Mean nearest-neighbour distance and band gap of crystals that contain scandium

We calculated the mean nearest-neighbour distance and band gap of 17 crystals that contain scandium with LDA, using GPAW. The results are listed below.

\begin{tabular}{lrr}
\hline
crystal & mean nearest-neighbour distance (Å) & band gap (eV) \\
\hline
Sc2Si2O7 (C2/m) & 1.707 & 4.424 \\
ScTaSn2O6 (Fm-3m) & 2.139 & 1.787 \\
ScInO3 (R-3) & 2.050 & 3.425 \\
MgScNO (P4/mmm) & 2.152 & 0.697 \\
ScAgSe2 (P-3m1) & 2.697 & 0.248 \\
ScAlGaN3 (Imm2) & 2.060 & 1.563 \\
Sc2InN3 (Immm) & 2.199 & 1.016 \\
ScAl2GaN4 (Pm) & 1.908 & 3.333 \\
YScAlInN4 (Pmm2) & 2.183 & 1.199 \\
YSc3Pt4Sb4 (P-43m) & 2.712 & 0.663 \\
Sc2SbAs (P4/mmm) & 2.780 & 0.000 \\
CuScO2 (P6\_3/mmc) & 1.872 & 2.354 \\
ScN (zinc blende) & 2.074 & 2.303 \\
ScN (WC type) & 2.236 & 0.000 \\
KScNb2O6 (I-42m) & 2.074 & 0.000 \\
ScIr (CsCl type) & 2.737 & 0.000 \\
ScAuSi (half-Heusler) & 2.629 & 0.454 \\
\hline
\end{tabular}

Compared pair by pair, the crystal whose band gap is larger usually has the smaller mean nearest-neighbour distance. The tendency does not hold for Sc2InN3 and KScNb2O6. Although Sc2InN3 has a larger band gap (1.016 eV against 0.000 eV), its mean nearest-neighbour distance of 2.199 Å is larger than the 2.074 Å of KScNb2O6. The mean nearest-neighbour distance ranges from 1.707 Å for Sc2Si2O7 to 2.780 Å for Sc2SbAs. Band gaps calculated with LDA are usually smaller than measured ones. Whether all of these crystals can be made is not shown by such calculations. Some exist only on paper.